# Values of minimum direct gap, effective electron mass and effective hole mass for a set of crystals that contain oxygen

For 15 crystals that contain oxygen, I calculated the minimum direct gap, effective electron mass and effective hole mass with PBEsol+U in VASP, and the results are in the table below. Relaxation of the structures was done earlier, with PBEsol.

| crystal | structure | minimum direct gap (eV) | electron mass (mₑ) | hole mass (mₑ) |
|---|---|---|---|---|
| CdCo2SnO6 | R3 | 1.7 | 2.105 | 2.42 |
| MgTiO3 | Imma | 2.5 | 0.937 | 1.01 |
| CuAuRe2O8 | I-4 | 1.1 | 0.846 | 1.58 |
| HfO2 | P4_2/mnm | 3.8 | 0.727 | 1.96 |
| Sc3NO3 | R-3m | 1.8 | 0.616 | 0.80 |
| TiSnPb2O6 | P4mm | 2.3 | 0.452 | 0.60 |
| CdTiO3 | Imma | 2.4 | 0.440 | 1.69 |
| Sc3Zn2AlO8 | R-3m | 3.4 | 0.388 | 0.95 |
| TiSnPb2O6 | R3m | 2.7 | 0.366 | 0.75 |
| Al3NO3 | R-3m | 4.1 | 0.362 | 1.00 |
| LuAl2GaO6 | Cm | 3.2 | 0.354 | 2.29 |
| ZrTiPb2O6 | Amm2 | 2.2 | 0.306 | 0.55 |
| Zn2AlGa3O8 | R-3m | 3.1 | 0.268 | 2.10 |
| GeO2 | P4_2/mnm | 1.6 | 0.231 | 1.26 |
| Zn2AlIn3O8 | R-3m | 1.7 | 0.223 | 1.44 |

In terms of effective electron mass, the range runs from 0.223 mₑ for Zn2AlIn3O8 up to 2.105 mₑ for CdCo2SnO6. For these crystals, the effective electron mass does not follow the effective hole mass in any obvious way. Taking the 3 crystals that contain tin, the mean effective electron mass is 0.974 mₑ, against 0.475 mₑ for the rest.